For 9 crystals that contain cadmium, the band gaps were calculated with PBE+U in VASP and are given in the table. Structure relaxation had been done separately with PBE. The mean atomic mass column is derived from the formula, not from the calculations.

```
crystal,structure,band gap (eV),mean atomic mass (u)
ZnCd3O4,P-43m,0.000,58
CdFeO2,I4_122,0.000,50
CdO,P4_2/mmc,0.000,64
MnCdTe2,Pmn2_1,0.874,106
Zn2Cd3S5,R3m,1.300,63
Cd2As2O7,C2/m,1.541,44
Mg2Cd3S5,R3m,1.608,55
Be2Cd3S5,R3m,1.610,52
La4CdS6O,P6_3mc,2.339,73
```

Crystals that contain sulfur, 4 in number, have a mean band gap of 1.714 eV, while the rest average 0.483 eV. No clear trend links the band gap to the mean atomic mass here.